# Calculated bulk modulus and density of crystals that contain silicon

Here we collect the bulk modulus and density of 6 crystals that contain silicon. The values come from calculations with PBE, run in VASP. Measured volumes are usually slightly smaller than those from PBE. Densities from PBE are thus slightly too low.

| crystal | bulk modulus (GPa) | density (g/cm³) |
|---|---|---|
| TiTaSi2 (Cmmm) | 153 | 7.709 |
| WMoSi4 (Cmmm) | 210 | 7.959 |
| NiRuSi2 (P2_1) | 210 | 7.280 |
| SiGe3C4 (P-43m) | 182 | 5.192 |
| Mo3Si (Pm-3n) | 250 | 8.883 |
| CeCuSiH (P-3m1) | 93 | 6.421 |

In this table, the density of Mo3Si is the highest, at 8.883 g/cm³. That of SiGe3C4 is the lowest, at 5.192 g/cm³. The density and the bulk modulus tend to rise together. A higher density usually goes with a higher bulk modulus. An exception is TiTaSi2. Its density of 7.709 g/cm³ is higher than the 7.280 g/cm³ of NiRuSi2. Its bulk modulus of 153 GPa is lower than the 210 GPa of NiRuSi2.